Maximum shift of a host atom and outward shift of the neighbours for silicon vacancies in crystals that contain germanium

Calculations with PBE in GPAW 26.7.0 supplied the maximum shift of a host atom and outward shift of the neighbours shown here for 14 silicon vacancies in crystals that contain germanium.

```
crystal       crystal structure                                                defect  max. shift of a host atom (Å)  mean outward shift of neighbours (Å)
Si6Ge5C                    P3m1            Si vacancy (site 3 of 6), cell of 35 atoms                          0.351                                  −0.3
Si11Ge                       Cm           Si vacancy (site 1 of 11), cell of 35 atoms                          0.249                                  −0.1
Si5Ge3                      R3m            Si vacancy (site 5 of 5), cell of 31 atoms                          0.455                                   0.0
SiGe4                      C2/m                          Si vacancy, cell of 29 atoms                          0.359                                  −0.3
SiGe2                      P3m1           Si vacancy (next to 4 Ge), cell of 35 atoms                          0.485                                  −0.3
SiGe                       P3m1            Si vacancy (site 1 of 4), cell of 31 atoms                          0.365                                  −0.1
Si6GeC5                    P31m            Si vacancy (site 1 of 3), cell of 35 atoms                          1.822                                   0.1
Si10Ge12SnPb                 P1           Si vacancy (site 6 of 10), cell of 23 atoms                          0.576                                  −0.3
Si3Ge3N8                   Imm2            Si vacancy (6-fold site), cell of 27 atoms                          0.668                                   0.4
Si3GeC2                      C2   Si vacancy (next to 3 C and 1 Ge), cell of 35 atoms                          1.887                                  −0.4
SiGe5                        R3            Si vacancy (site 1 of 2), cell of 23 atoms                          0.464                                  −0.3
Si3Ge4C                    P3m1            Si vacancy (site 1 of 3), cell of 31 atoms                          0.378                                  −0.1
Si7Ge                     I-42m            Si vacancy (site 3 of 3), cell of 31 atoms                          0.162                                  −0.1
Si2Ge3Sn                   P3m1  Si vacancy (next to 1 Ge and 3 Si), cell of 23 atoms                          1.957                                  −0.5
```

Values of maximum shift of a host atom range from 0.162 Å for the Si vacancy in Si7Ge up to 1.957 Å for the Si vacancy in Si2Ge3Sn. Between outward shift of the neighbours and maximum shift of a host atom, the table shows no evident link.